Calculated shear modulus, elastic constant C33 and lattice parameter c for crystals of space group P422

Below you'll find shear modulus, elastic constant C33 and lattice parameter c for 6 crystals of space group P422. These are calculated values (PET-MAD-S 1.6, run in UPET 0.3.1).

| crystal | shear modulus (GPa) | C33 (GPa) | c (Å) |
|---|---|---|---|
| CaAl4PbTe8 | 13.5 | 73 | 6.7416 |
| ZrHfGe2S8 | 44.3 | 181 | 5.6360 |
| CaAl4PbSe8 | 20.5 | 105 | 6.1928 |
| CaAl4PbS8 | 24.9 | 134 | 5.9255 |
| ZrHfSi2S8 | 49.0 | 200 | 5.5099 |
| TaNbTe8 | 19.4 | 79 | 6.8977 |

Of all the crystals listed, ZrHfSi2S8 has the highest shear modulus and CaAl4PbTe8 the lowest shear modulus: 49.0 GPa and 13.5 GPa, respectively. The order by elastic constant C33 matches the order by shear modulus exactly for every crystal in the table. Going down the group in CaAl4PbS8 24.9 GPa, CaAl4PbSe8 20.5 GPa, CaAl4PbTe8 13.5 GPa, the shear modulus falls with each step.